For 9 crystals of space group R-3m, the formation energy and maximum atomic spin moment were calculated with PBEsol, using VASP, and are listed in the table. The mean atomic mass in the table follows from the chemical formula alone.

| crystal | formation energy (eV/atom) | max. spin moment of an atom (μB) | mean atomic mass (u) |
|---|---|---|---|
| LiFe6Si4 | -0.4283 | 1.54 | 41.30 |
| GdMg2Ni9 | -0.2675 | 6.81 | 61.17 |
| Co3PtGeS2 | -0.1331 | 0.74 | 72.66 |
| Nb6Fe7 | -0.1694 | 1.24 | 72.95 |
| Fe6CuSn4 | 0.0988 | 2.14 | 79.41 |
| Tl4MoPbCl12 | -0.9239 | 1.35 | 85.89 |
| MnRu3 | 0.4639 | 3.08 | 89.54 |
| Gd2PSe | -1.8681 | 6.77 | 106.11 |
| Ta4Fe2IrOs | -0.2502 | 1.70 | 152.24 |

The maximum atomic spin moment does not follow the mean atomic mass in any clear way across this set. The largest maximum atomic spin moment in the table belongs to GdMg2Ni9, at 6.81 μB, and the smallest to Co3PtGeS2, at 0.74 μB.

Not all of these crystals have necessarily been made. Calculations like these cannot tell, and some exist only on paper.